### Table of density of states near the Fermi level, surface energy and band gap for films that contain scandium

The table below lists density of states near the Fermi level, surface energy and band gap for 15 films that contain scandium. These are calculated values, obtained with PBE using VASP.

```
crystal	crystal structure	film	DOS within 0.2 eV of the Fermi level (states/eV per atom)	surface energy (J/m²)	band gap (eV)
ScSb(001)	rock salt	11.8 Å	0.18	0.5	0.0
SrSc2HfGe2(100)	I4mm	8.5 Å	1.11	0.8	0.0
La3ScIn2(10-10)	P-3m1	9.6 Å	1.17	0.9	0.0
NaY2ScS4(010)	C2/m	5.8 Å	0.51	0.9	0.0
ScAg2(001)	I4/mmm	4.5 Å	0.83	1.1	0.0
ScMnAu4(010)	C2/m	3.6 Å	0.55	1.2	0.0
Sc2CN(110)	P4/mmm	9.2 Å	0.51	1.2	0.0
LiSc2Pt(110)	Heusler	9.3 Å	1.04	1.2	0.0
ScCu(110)	CsCl type	18.5 Å	0.83	1.3	0.0
LiSc2Ga2(100)	P4/mbm	13.7 Å	1.00	1.4	0.0
ScNbSi4(010)	Amm2	7.3 Å	0.65	1.7	0.0
ScRu(110)	CsCl type	9.1 Å	1.00	1.9	0.0
ScNiSi(010)	Pnma	6.0 Å	0.65	1.9	0.0
ScVC2(11-20)	R-3m	6.1 Å	0.25	2.3	0.0
Sc2VN3(10-10)	P-3m1	10.7 Å	0.42	2.3	0.0
```

Comparing the surface energy with the density of states near the Fermi level across the table, no obvious trend shows up.